**On the formation energy and maximum atomic spin moment of crystals of space group P2/m**

Calculated values of the formation energy and maximum atomic spin moment are given below for 14 crystals of space group P2/m. They were obtained with PBE, using GPAW 26.7.0. No calculation enters the mean atomic mass, which is fixed by the formula of each crystal.

| crystal | formation energy (eV/atom) | mean atomic mass (u) | max. spin moment of an atom (μB) |
|---|---|---|---|
| Co3PtTe4 | −0.06 | 110.28 | 0.76 |
| CoNiPt | −0.05 | 104.24 | 1.91 |
| MnCoSb4 | −0.08 | 100.15 | 2.32 |
| MnFe2Pd3 | −0.08 | 80.98 | 3.66 |
| ZnFe6Sn | 0.19 | 64.89 | 2.62 |
| ZnFe6Ge | 0.05 | 59.13 | 2.49 |
| MnFe2CoNi2 | 0.00 | 57.16 | 3.10 |
| ZrCrAgS4 | −0.94 | 54.19 | 2.66 |
| ZnFe6Si | −0.03 | 53.57 | 2.49 |
| Na4MnNiCl8 | −1.42 | 34.94 | 4.36 |
| Mn2ZnCoF8 | −2.13 | 32.18 | 4.48 |
| Mn3ZnF8 | −2.28 | 31.85 | 4.49 |
| NbV3O8 | −2.40 | 31.14 | 1.45 |
| MnCrB8 | −0.29 | 19.34 | 0.63 |

When the entries are compared, no systematic connection is found between the formation energy and the maximum atomic spin moment. A mean maximum atomic spin moment of 3.29 μB is obtained for the 7 crystals that contain manganese, as compared with 2.05 μB for the others. The maximum atomic spin moment ranges from 0.63 μB for MnCrB8 to 4.49 μB for Mn3ZnF8.